The table below lists the distance to the site's neighbours and change in volume per atom of 11 point defects in crystals that contain lithium, as calculated with MACE-MPA-0+D3(BJ) in MACE 0.3.16.

| crystal | crystal structure | defect | mean distance to neighbours (Å) | change in volume (%) |
|---|---|---|---|---|
| LiIn2CuSe4 | I-4 | 25% Ti | 2.44 | -1.9 |
| Li2Si2O5 | Ccc2 | V-doped, cell of 36 atoms | 1.82 | 2.5 |
| LiHgP | R3m | 12.5% Se, +3% biaxial strain in the (111) plane | 2.80 | 1.1 |
| LiNbO2 | P6_3/mmc | Mo-doped, cell of 32 atoms | 2.15 | -0.4 |
| CsRbLiInCl6 | F-43m | Cd-doped, cell of 40 atoms | 2.66 | 0.3 |
| LiTaO3 | R3c | 8.33% N | 2.09 | 0.6 |
| LiIO3 | P6_3 | 5.56% N | 2.07 | -0.2 |
| LiBO2 | P2_1/c | N-doped, cell of 32 atoms | 1.35 | 2.6 |
| Li3Sb | P6_3/mmc | 4.17% Mg | 2.91 | 0.8 |
| Li2ZrTeO6 | R3 | 12.5% Pb | 2.36 | 5.9 |
| LiGe2N3 | Cmc2_1 | O-doped, cell of 36 atoms | 1.88 | 0.0 |

Of the crystals listed, Li3Sb with 4.17% Mg has the largest distance to the site's neighbours, 2.91 Å, and N-doped LiBO2 the smallest, 1.35 Å. No clear connection between the distance to the site's neighbours and the change in volume per atom can be seen among these crystals. A mean distance to the site's neighbours of 1.97 Å is found for the 6 crystals that contain oxygen, compared with 2.54 Å for the rest.